## Table of net spin moments per atom for a set of crystals that contain oxygen

The table below lists the net spin moments per atom of 11 crystals that contain oxygen, as calculated with B3LYP in VASP. Prior to these calculations, the crystal structures had been relaxed with PBEsol. It should be stated that the mean atomic mass follows from the formula alone and is not a calculated quantity.

| crystal | mean atomic mass (u) | net moment per atom (μB) |
|---|---|---|
| NaMnO2 (P-1) | 27.48 | 0.0 |
| Ni3TeO6 (R3) | 39.97 | 0.2 |
| ZnCoO3 (R-3) | 34.46 | 0.2 |
| Ta2MnSnO8 (C2/m) | 55.29 | 0.4 |
| Sc2FeBiO6 (Cm) | 45.07 | 0.5 |
| Ca3Mn2O7 (Cmcm) | 28.51 | 0.5 |
| Sc2FeSbO6 (Cm) | 36.35 | 0.5 |
| Co2WSiO7 (Cm) | 40.16 | 0.5 |
| Li12Mn4SO11 (Amm2) | 18.25 | 0.6 |
| FeSO4 (Pnma) | 25.32 | 0.7 |
| Ho2SO2 (P-3m1) | 78.78 | 1.6 |

For these crystals, net spin moment per atom and mean atomic mass appear to vary independently of each other. Among all entries, the net spin moment per atom is largest for Ho2SO2, with 1.6 μB, and smallest for NaMnO2, with 0.0 μB.